### Computed minimum direct gap, formation energy and mean nearest-neighbour distance for a set of crystals that contain selenium

Listed below are the minimum direct gap, formation energy and mean nearest-neighbour distance of 10 crystals that contain selenium, each computed at the PBE level with VASP.

```json
[
  {"crystal": "BeSe (wurtzite)", "minimum direct gap (eV)": 3.9, "formation energy (eV/atom)": -0.79, "mean nearest-neighbour distance (Å)": 2.24},
  {"crystal": "Hf2Pt2SeS7 (Cm)", "minimum direct gap (eV)": 0.8, "formation energy (eV/atom)": -0.88, "mean nearest-neighbour distance (Å)": 2.44},
  {"crystal": "Mg8TeSe3S4 (P3m1)", "minimum direct gap (eV)": 1.3, "formation energy (eV/atom)": -1.26, "mean nearest-neighbour distance (Å)": 2.52},
  {"crystal": "Ge8Te3Se3S2 (Pmm2)", "minimum direct gap (eV)": 0.5, "formation energy (eV/atom)": -0.13, "mean nearest-neighbour distance (Å)": 2.63},
  {"crystal": "Ge2SnSe3 (Cm)", "minimum direct gap (eV)": 0.2, "formation energy (eV/atom)": -0.29, "mean nearest-neighbour distance (Å)": 2.69},
  {"crystal": "CdPbSeS (P6_3mc)", "minimum direct gap (eV)": 1.2, "formation energy (eV/atom)": -0.49, "mean nearest-neighbour distance (Å)": 2.69},
  {"crystal": "Ge2Sb2Te3Se2 (Cm)", "minimum direct gap (eV)": 0.3, "formation energy (eV/atom)": -0.11, "mean nearest-neighbour distance (Å)": 2.73},
  {"crystal": "GeSnSe2 (Cm)", "minimum direct gap (eV)": 0.2, "formation energy (eV/atom)": -0.32, "mean nearest-neighbour distance (Å)": 2.75},
  {"crystal": "RbAgSe (I4/mmm)", "minimum direct gap (eV)": 1.8, "formation energy (eV/atom)": -0.69, "mean nearest-neighbour distance (Å)": 2.81},
  {"crystal": "RbNaSe (Cmcm)", "minimum direct gap (eV)": 1.2, "formation energy (eV/atom)": -0.92, "mean nearest-neighbour distance (Å)": 2.98}
]
```

Among these crystals, the formation energy reached its maximum of −0.11 eV/atom for Ge2Sb2Te3Se2 and its minimum of −1.26 eV/atom for Mg8TeSe3S4. On the whole, the formation energy and the minimum direct gap moved in opposite directions: crystals whose formation energy was higher mostly had a smaller minimum direct gap. The trend was broken by RbAgSe and RbNaSe: although the formation energy was higher for RbAgSe (−0.69 eV/atom) than for RbNaSe (−0.92 eV/atom), the minimum direct gap of RbAgSe was larger, at 1.8 eV against 1.2 eV. The mean formation energy was −0.21 eV/atom among the 4 crystals that contain germanium and −0.84 eV/atom among those that did not.